The entries of the following table give the substitution energy, distance to the site's neighbours and density of states near the Fermi level of 7 bromine-doped crystals, as computed with LDA in CP2K.

```
crystal      crystal structure                                                              defect  substitution energy (eV)  mean distance to neighbours (Å)  DOS within 0.4 eV of the Fermi level (states/eV per atom)
SnO                     P4/nmm                                          Br-doped, cell of 32 atoms                       3.7                            2.845                                                        0.1
CuAsS                     Pnma                                          Br-doped, cell of 24 atoms                       0.7                            2.581                                                        0.2
TiMo3Te5Se3               P3m1                                          Br-doped, cell of 36 atoms                       0.4                            2.626                                                        0.3
TiMoSe2S2                 P3m1                                          Br-doped, cell of 24 atoms                      -0.4                            2.597                                                        0.3
ZrMo3Te8                    Pm                                          Br-doped, cell of 24 atoms                      -0.5                            2.762                                                        0.5
Sn2TeSeS2                 P3m1  Br-doped, −2% biaxial strain in the (0001) plane, cell of 24 atoms                      -1.4                            2.903                                                        0.3
LaTe3                        –                                   Br-doped, sheet, cell of 32 atoms                      -2.2                            3.128                                                        0.7
```

The substitution energy and the density of states near the Fermi level broadly move in opposite directions. Where the substitution energy is higher, the density of states near the Fermi level is usually lower. Comparing Br-doped ZrMo3Te8 with Br-doped Sn2TeSeS2 shows a departure from the tendency: Br-doped ZrMo3Te8 has the higher substitution energy (-0.5 eV versus -1.4 eV) but the higher density of states near the Fermi level (0.5 states/eV per atom versus 0.3 states/eV per atom). The two ends of the range in density of states near the Fermi level are marked by Br-doped LaTe3, with 0.7 states/eV per atom, and by Br-doped SnO, with 0.1 states/eV per atom.